The layer spacing, mean nearest-neighbour distance and energy above the bulk shown below for 18 sheets that contain carbon were calculated with PBE+D3(BJ), with every run done in VASP.

```
crystal       form  layer spacing (Å)  mean nearest-neighbour distance (Å)  energy above the bulk (J/m²)
Ta2CS2    2 layers             8.3876                               2.3278                           0.6
La2C2IBr  2 layers            10.3657                               2.3207                           0.2
LaYC2I2   2 layers            10.5556                               2.3019                           0.3
YCI       2 layers            10.3728                               2.2463                           0.3
FeRuTeC   2 layers             8.1121                               2.1752                           0.7
YCBr      2 layers             9.8142                               2.1751                           0.3
GaBiCS    3 layers             7.9861                               2.1383                           0.4
NbBiC2    2 layers             7.1778                               2.1205                           0.6
WSeC      2 layers             6.4903                               2.0516                           0.7
BeSiTeC   2 layers             6.2678                               2.0188                           0.6
VSbC2     3 layers             6.9106                               1.9992                           0.5
VGeBC     2 layers             7.3665                               1.9554                           0.7
ZnSiCS    2 layers             5.9102                               1.9549                           0.5
TaPC2     2 layers            12.5619                               1.9483                           0.5
Ti2CO2    3 layers             5.9299                               1.8790                           0.6
Ge2CO2    5 layers             6.2204                               1.8463                           0.4
LiC12     2 layers             6.9831                               1.4994                           0.3
MnC2O6    2 layers             4.8967                               1.3601                           0.1
```

The mean nearest-neighbour distance ranges from 1.3601 Å for MnC2O6 to 2.3278 Å for Ta2CS2. Where the mean nearest-neighbour distance is larger, the layer spacing is usually larger too. The trend has exceptions. GaBiCS has a larger mean nearest-neighbour distance than TaPC2 (2.1383 Å against 1.9483 Å), yet its layer spacing, 7.9861 Å, is smaller than that of TaPC2, 12.5619 Å. The tendency fails for ZnSiCS and LiC12 as well. Although ZnSiCS is the one with the larger mean nearest-neighbour distance, at 1.9549 Å versus 1.4994 Å, its layer spacing of 5.9102 Å is smaller than the 6.9831 Å of LiC12. With almost equal mean nearest-neighbour distance, 1.9549 Å for ZnSiCS and 1.9483 Å for TaPC2, the two crystals still differ clearly in layer spacing: 5.9102 Å and 12.5619 Å.